### Point defects in crystals that contain titanium: distance to the site's neighbours and change in volume per atom

Below are the distance to the site's neighbours and change in volume per atom of 11 point defects in crystals that contain titanium. They were calculated with MACE-MPA-0. The program was MACE 0.3.16.

```
crystal,crystal structure,defect,mean distance to neighbours (Å),change in volume (%)
TiSi2,Fddd,25% V,2.618,-2.81
Ti3Al2Mo3C4,P3m1,11.1% Mn,1.934,-0.93
Ti3Co3Si2Ge,P-62m,"Ni-doped, cell of 27 atoms",2.484,-0.55
TiNb3Mo2C3,P3m1,16.7% N,2.150,-0.26
ZrTiS4,Pmmn,"V-doped, cell of 24 atoms",2.439,-0.02
Zr2TiN3,Immm,6.67% O,2.355,0.44
TiTaSi2Ge2,C2,"Sc-doped, cell of 36 atoms",2.927,0.61
ZrTiSi2Ge2,P2,25% Hf,2.830,1.41
TiSiO4,Cmmm,"Nb-doped, cell of 24 atoms",1.994,1.54
TiNbSi4,F222,25% Zn,2.870,1.96
Ti3Sn3N8,P-6,12.5% C,1.928,2.28
```

Sorting these crystals by change in volume per atom gives no clear pattern in the distance to the site's neighbours. The largest distance to the site's neighbours belongs to Sc-doped TiTaSi2Ge2. The smallest distance to the site's neighbours belongs to Ti3Sn3N8 with 12.5% C. Of the crystals in the table, 3 contain germanium. For these, the distance to the site's neighbours averages 2.747 Å. For the rest, it averages 2.286 Å.